### How crystals of space group P3m1 that contain selenium compare in effective hole mass, mean nearest-neighbour distance and band gap

What follows are the calculated effective hole mass, mean nearest-neighbour distance and band gap of 9 crystals of space group P3m1 that contain selenium. The method was PBE+D3(BJ), and the program was VASP 6.6.1. Band gaps from PBE+D3(BJ) typically fall short of measured values.

```json
[
  {"crystal": "Bi5SbTe5Se4", "hole mass (mₑ)": 0.13, "mean nearest-neighbour distance (Å)": 2.9962, "band gap (eV)": 0.30},
  {"crystal": "ZrHfSe2S2", "hole mass (mₑ)": 0.33, "mean nearest-neighbour distance (Å)": 2.5885, "band gap (eV)": 0.45},
  {"crystal": "ZrSn3SeS7", "hole mass (mₑ)": 0.31, "mean nearest-neighbour distance (Å)": 2.5863, "band gap (eV)": 0.37},
  {"crystal": "Zr2Sn2SeS7", "hole mass (mₑ)": 0.30, "mean nearest-neighbour distance (Å)": 2.5796, "band gap (eV)": 0.39},
  {"crystal": "Zr5SeS9", "hole mass (mₑ)": 0.31, "mean nearest-neighbour distance (Å)": 2.5650, "band gap (eV)": 0.32},
  {"crystal": "AlGaTl2Se3S", "hole mass (mₑ)": 0.12, "mean nearest-neighbour distance (Å)": 2.5584, "band gap (eV)": 0.33},
  {"crystal": "Al2Ga2Te2SeS", "hole mass (mₑ)": 0.31, "mean nearest-neighbour distance (Å)": 2.5144, "band gap (eV)": 0.73},
  {"crystal": "AlGa2InSe4", "hole mass (mₑ)": 0.28, "mean nearest-neighbour distance (Å)": 2.5133, "band gap (eV)": 0.86},
  {"crystal": "AlGa3Te2SeS", "hole mass (mₑ)": 0.35, "mean nearest-neighbour distance (Å)": 2.5080, "band gap (eV)": 0.60}
]
```

The band gap is largest for AlGa2InSe4 (0.86 eV) and smallest for Bi5SbTe5Se4 (0.30 eV). Look down the table, and a pattern appears. A larger mean nearest-neighbour distance generally goes with a smaller band gap. ZrHfSe2S2 and Zr5SeS9 go against this tendency. ZrHfSe2S2 has the larger mean nearest-neighbour distance, 2.5885 Å against 2.5650 Å. Yet its band gap is larger, 0.45 eV against 0.32 eV. On average, the band gap is 0.63 eV for the 4 crystals that contain gallium. For the rest, it is 0.37 eV.